Calculated values of band gaps are reported here for 13 crystals that contain chlorine. They were obtained with GPAW 26.7.0 at the PBE0@PBE level. The structures employed here were taken from earlier relaxations performed with LDA. The mean atomic mass requires no calculation, being determined by the composition of each crystal.

\begin{tabular}{lrrr}
\hline
crystal & structure & mean atomic mass (u) & band gap (eV) \\
\hline
Tl2TeCl6 & Fm-3m & 83 & 3.69 \\
BaBiClO2 & Cmcm & 83 & 5.22 \\
Li6CdCl8 & Fm-3m & 29 & 6.44 \\
Li6MgCl8 & Fm-3m & 23 & 8.56 \\
Ba2Cl2O & Ibam & 72 & 5.38 \\
SrBiClO2 & Cmcm & 73 & 5.39 \\
Cs2ICl & R-3m & 107 & 5.96 \\
K4IBrCl2 & P2/m & 54 & 6.01 \\
CdBiClO2 & Cmcm & 78 & 3.81 \\
PbBiClO2 & Cmcm & 97 & 3.57 \\
K2ICl & R-3m & 60 & 5.77 \\
K4IBrCl2 & P2/c & 54 & 6.11 \\
K2BrCl & R-3m & 48 & 6.85 \\
\hline
\end{tabular}

In most cases, a crystal whose mean atomic mass is higher has a band gap that is smaller. A comparison of Cs2ICl and CdBiClO2 runs against this tendency. Cs2ICl has the higher mean atomic mass of the two (107 u against 78 u), while its band gap (5.96 eV) is larger than that of CdBiClO2 (3.81 eV). The band gap ranges from 3.57 eV for PbBiClO2 to 8.56 eV for Li6MgCl8.